For 6 crystals that contain barium, I calculated the density, Poisson's ratio and Young's modulus with PET-OMat-S as implemented in UPET. The results are collected in the following table.

```
crystal             density (g/cm³)  Poisson's ratio  Young's modulus (GPa)
Ba3NaP (P6_3/mmc)              2.81           0.3326                  10.18
K3BaSe2Br (P4/mmm)             2.81           0.3138                  22.60
Ba2SeS (P4/mmm)                4.50           0.2502                  55.67
Ba2TiSnO6 (Fm-3m)              6.42           0.2445                 222.62
BaCaMg4Sb4 (P2/m)              4.07           0.2411                  57.30
Ba2TiSnO6 (P4mm)               6.32           0.2298                 202.68
```

Crystals with a higher density tend to have a higher Young's modulus as well, although the trend is not without exceptions. The tendency does not hold for Ba2SeS and BaCaMg4Sb4. The density of Ba2SeS is higher (4.50 g/cm³, against 4.07 g/cm³ for BaCaMg4Sb4). Its Young's modulus is lower (55.67 GPa, against 57.30 GPa).